**Crystals that contain indium: minimum direct gaps**

Here are calculated values for 10 crystals that contain indium, covering minimum direct gaps, obtained with r2SCAN+D3(BJ) using GPAW 26.7.0. The crystal structures were relaxed beforehand with PBEsol. The mean atomic mass is included for reference and follows from the formula, not from any calculation.

```
crystal,structure,mean atomic mass (u),minimum direct gap (eV)
AlIn2P3,Imm2,58.3,1.88
Al2InAsP2,Imm2,50.9,1.86
K2GaInCl6,Fm-3m,47.5,1.71
AlIn2AsP2,I-4m2,65.6,1.41
Al2InSb3,I-4m2,89.0,1.32
AlGaIn2N4,P3m1,47.8,1.02
GaInAsP,Pm,72.6,0.90
NaInTe2,R-3m,98.3,0.64
In5AgS8,F-43m,67.0,0.55
InSb,wurtzite,118.3,0.16
```

The minimum direct gap spans from 0.16 eV for InSb up to 1.88 eV for AlIn2P3. As a rough rule in this table, the minimum direct gap is smaller for crystals whose mean atomic mass is higher, although not every pair follows it.

One pair that goes against the trend is AlIn2P3 and K2GaInCl6. The mean atomic mass is 58.3 u for AlIn2P3 and 47.5 u for K2GaInCl6, while the minimum direct gap is 1.88 eV and 1.71 eV, so the minimum direct gap of AlIn2P3 is larger despite its higher mean atomic mass. K2GaInCl6 and AlGaIn2N4 have nearly the same mean atomic mass (47.5 u and 47.8 u), yet their minimum direct gap differs clearly, at 1.71 eV and 1.02 eV. Averaged over the 5 entries that contain aluminium, the minimum direct gap is 1.50 eV, while the remaining crystals average 0.79 eV.